Crystals of space group C2/m and their band gaps

We calculated band gaps for 9 crystals of space group C2/m with PBEsol, using GPAW, and put the results in the table below. All structures had already been relaxed with PBE before these calculations. The mean atomic mass is fixed by the formula alone and isn't an output of the calculations.

| crystal | band gap (eV) | mean atomic mass (u) |
|---|---|---|
| KAu3S2 | 1.159 | 115.69 |
| WPb2O5 | 3.033 | 84.78 |
| LaYRu4P4 | 0.000 | 75.60 |
| ZrTi | 0.000 | 69.55 |
| HfO2 | 4.778 | 70.16 |
| Si3SnO8 | 3.024 | 27.58 |
| TiWSn6 | 0.000 | 118.00 |
| VCrSe2 | 0.000 | 65.22 |
| CuCrO2 | 1.200 | 36.88 |

The band gap of WPb2O5 is 3.033 eV, that of Si3SnO8 is 3.024 eV, so hardly any difference. Their mean atomic mass, though, is 84.78 u versus 27.58 u. As far as this table goes, band gap and mean atomic mass look unrelated.

With PBEsol, calculated band gaps usually come out below the measured ones.